For 12 crystals that contain nitrogen, the table reports the shear modulus, elastic constant C13 and density, computed at the PET-OMat-S level in UPET.

```
crystal             shear modulus (GPa)  C13 (GPa)  density (g/cm³)
V3Ga2Fe3N2 (P-4m2)                   68      71.60              7.0
Zr2NCl (P-6m2)                       80      29.78              6.3
LaIn2N3 (P-3m1)                      55      87.79              7.7
Ti5C2N3 (P-6m2)                     100      83.54              5.0
HfV2WN4 (P3m1)                      213     169.65             10.9
Ba2CaN2 (I4/mmm)                     18      36.23              4.2
ZrHfCrN3 (I4mm)                     128     135.22              9.1
Hf4TiNbN6 (P3m1)                    137     189.26             11.6
LaHfN2 (P4/mmm)                     102      94.45              9.6
Ta2NbCN2 (P-6m2)                    195     163.05             12.2
ZnSnN2 (P-4m2)                       68     103.27              6.3
Hf2Nb2VN5 (I4/mmm)                  124     135.45             10.1
```

- Across the table, the elastic constant C13 mostly rises with the density, though not in every case.
- LaIn2N3 and ZnSnN2 run against the tendency: with a density of 7.7 g/cm³ against 6.3 g/cm³, LaIn2N3 has the higher density, whereas its elastic constant C13, 87.79 GPa against 103.27 GPa, is lower.
- Averaged over the 3 crystals that contain niobium, the elastic constant C13 is 162.59 GPa, while the remaining crystals average 90.17 GPa.